### Reading a table of crystals that contain lead: formation energy, volume per atom and density

Consider the following 10 crystals that contain lead. Their formation energy, volume per atom and density were calculated using GPAW 26.7.0 at the PBEsol level, and the results are given in the table. We should add that the mean atomic mass comes from the formula of each crystal rather than from the calculations.

| crystal | formation energy (eV/atom) | mean atomic mass (u) | volume per atom (Å³) | density (g/cm³) |
|---|---|---|---|---|
| ZrSnPb2O6 (I4/m) | -2.02 | 72.03 | 13.616 | 8.785 |
| WMoPb2O8 (I-4) | -1.89 | 68.52 | 14.677 | 7.752 |
| Cs2SnPbI5Br (Pmmm) | -1.19 | 130.61 | 46.155 | 4.699 |
| ZnPbS2 (Cm) | -0.47 | 84.17 | 24.154 | 5.787 |
| Ge2SnPbSe2S2 (P1) | -0.36 | 86.65 | 23.671 | 6.079 |
| Si3Ge5SnPb (P1) | 0.09 | 77.33 | 24.305 | 5.283 |
| Ge5Pb (P2_1) | 0.17 | 95.06 | 22.640 | 6.972 |
| SiGe2Pb (Cm) | 0.20 | 95.14 | 25.922 | 6.094 |
| SiPbSb2 (P3m1) | 0.32 | 119.70 | 31.760 | 6.258 |
| Ge2SnPb5C4 (P3m1) | 1.02 | 112.33 | 21.202 | 8.798 |

As a general tendency, where the volume per atom is larger, the density is lower. Compare SiPbSb2 with ZnPbS2: SiPbSb2 has the larger volume per atom, 31.760 Å³ as against 24.154 Å³, and yet its density (6.258 g/cm³) is higher than that of ZnPbS2 (5.787 g/cm³). The greater density of SiPbSb2 compared with ZnPbS2, despite its larger volume per atom, comes from its heavier atoms. The mean atomic mass is 119.70 u for SiPbSb2 and 84.17 u for ZnPbS2, and density is mean atomic mass over volume per atom, so nothing more is needed to explain it.